The values in the table come from PBEsol calculations in Quantum ESPRESSO 7.5 and give the density, band gap and net spin moment per atom of 6 crystals of space group P31m.

| crystal | density (g/cm³) | band gap (eV) | net moment per atom (μB) |
|---|---|---|---|
| FeCo3Ni3Pd2 | 9.9 | 0.000 | 1.18 |
| Fe2Co3Ni3Pd | 9.4 | 0.000 | 1.41 |
| Ta2NbCr3N6 | 8.4 | 0.000 | 0.31 |
| TiCoGe | 7.5 | 0.000 | 0.04 |
| TaNb2Cr3N6 | 7.4 | 0.000 | 0.31 |
| Cd5CuO6 | 6.6 | 0.000 | 0.08 |

The net spin moment per atom and the density largely go together: a larger net spin moment per atom usually comes with a higher density. An exception is Fe2Co3Ni3Pd: its net spin moment per atom of 1.41 μB is larger than that of FeCo3Ni3Pd2 (1.18 μB), while its density of 9.4 g/cm³ is lower than that of FeCo3Ni3Pd2 (9.9 g/cm³). Splitting the table, we find a mean density of 8.9 g/cm³ for the 3 crystals that contain cobalt and of 7.5 g/cm³ for the rest. The density ranges from 6.6 g/cm³ for Cd5CuO6 to 9.9 g/cm³ for FeCo3Ni3Pd2.